The estimated Vickers hardness, transverse speed of sound and longitudinal speed of sound of 7 crystals of three elements are given in the table. All of them were obtained from calculations with PET-OMat-S in UPET.

| crystal | structure | estimated Vickers hardness (GPa) | transverse speed of sound (km/s) | longitudinal speed of sound (km/s) |
|---|---|---|---|---|
| In2SbAs | P-4m2 | 3.2 | 1.98 | 3.663 |
| InAlSb2 | R3m | 3.3 | 2.12 | 3.873 |
| AlGa4Sb5 | Imm2 | 4.5 | 2.42 | 4.127 |
| AlBSb2 | R3m | 5.5 | 2.75 | 4.782 |
| Ge4SnC | Cm | 5.7 | 2.63 | 4.563 |
| Ga5InP6 | P3m1 | 6.7 | 3.28 | 5.636 |
| Al4PN3 | P3m1 | 12.0 | 5.18 | 9.141 |

Every crystal holds the same place whether you sort by transverse speed of sound or by longitudinal speed of sound. Of the crystals in the table, Al4PN3 has the highest longitudinal speed of sound (9.141 km/s) and In2SbAs the lowest longitudinal speed of sound (3.663 km/s).